**Computed mean nearest-neighbour distance and density of crystals that contain mercury**

For 11 crystals that contain mercury we computed the mean nearest-neighbour distance and density at the PBEsol level in the unnamed code. The results are given in the following table. The mean atomic mass in the table comes straight from the formula, not from the calculations.

```
crystal             mean nearest-neighbour distance (Å)  density (g/cm³)  mean atomic mass (u)
Cd3HgTe2SeS (Cm)                                   2.63              6.2                   113
HgS (rock salt)                                    2.73              9.5                   116
ZnCdHgO3 (C2/m)                                    2.09              8.9                    71
HgO (rock salt)                                    2.42             12.7                   108
Hg3Te2Se (P3m1)                                    2.74              8.0                   156
HgSe (zinc blende)                                 2.66              8.0                   140
HgTe (P6_422)                                      2.84              8.9                   164
AuHg3 (Pm-3n)                                      2.84             15.9                   200
HgSn2Pb3Te6 (C2/m)                                 3.12              8.0                   152
Li2HgSiSe4 (I-4)                                   2.39              4.8                    70
ZnHgSeS (R3m)                                      2.40              6.6                    94
```

Broadly speaking, the crystals whose mean atomic mass is higher are also the ones whose mean nearest-neighbour distance is larger. One exception is HgTe compared with HgSn2Pb3Te6: HgTe has the higher mean atomic mass of the two (164 u against 152 u), yet its mean nearest-neighbour distance is smaller (2.84 Å against 3.12 Å). Of all the crystals listed, HgSn2Pb3Te6 has the largest mean nearest-neighbour distance at 3.12 Å, while ZnCdHgO3 has the smallest at 2.09 Å.